# Computed density and volume per atom for a set of crystals of three elements

For 7 crystals of three elements, the density and volume per atom were calculated with BLYP+D3(BJ), using the unnamed code. The results are gathered in the table below. We should keep in mind that the mean atomic mass is taken from the formula. It is not a calculated result.

```
crystal          structure  density (g/cm³)  volume per atom (Å³)  mean atomic mass (u)
Sr3SnO               Pm-3m              5.0                 26.29                  79.5
MgZn2O3              P-3m1              5.8                  9.69                  33.8
BaTiO3                 R3m              5.9                 13.08                  46.6
BaTiO3                Amm2              5.9                 13.06                  46.6
BaZrO3    cubic perovskite              6.1                 14.97                  55.3
BaPd2As2            P4/mmm              7.8                 21.34                 100.0
HfPbO3    cubic perovskite             10.0                 14.35                  86.7
```

The volume per atom of Sr3SnO, 26.29 Å³, is the largest in the table, while that of MgZn2O3, 9.69 Å³, is the smallest. Crystals with a larger volume per atom tend to have a higher mean atomic mass as well. Sr3SnO and BaPd2As2 are one example that goes against this tendency. Sr3SnO has the larger volume per atom (26.29 Å³ against 21.34 Å³), but its mean atomic mass is lower: 79.5 u against 100.0 u.